# Crystals of space group Pm-3, density, mean nearest-neighbour distance and formation energy

The following 6 crystals of space group Pm-3 are listed with their density, mean nearest-neighbour distance and formation energy, as calculated in CP2K with rev-vdW-DF2. Unlike the other values, the mean atomic mass is not computed. It is derived from the formula.

```
crystal  density (g/cm³)  mean nearest-neighbour distance (Å)  mean atomic mass (u)  formation energy (eV/atom)
Nb6IrSn           10.031                                 2.63                   109                       -0.20
Nb6AlAu            9.178                                 2.67                    98                       -0.16
RhIrMo6           11.802                                 2.56                   109                       -0.03
Nb6InSn            8.708                                 2.72                    99                       -0.02
RhIrW6            18.694                                 2.57                   175                        0.02
Nb6InPb            9.485                                 2.73                   110                        0.12
```

The mean nearest-neighbour distance of Nb6InPb, 2.73 Å, is the largest in the table. That of RhIrMo6, 2.56 Å, is the smallest. The table shows a tendency toward a lower density in crystals with a larger mean nearest-neighbour distance. RhIrW6 and RhIrMo6 depart from this. The mean nearest-neighbour distance of RhIrW6 is larger (2.57 Å against 2.56 Å), but its density is higher (18.694 g/cm³ against 11.802 g/cm³).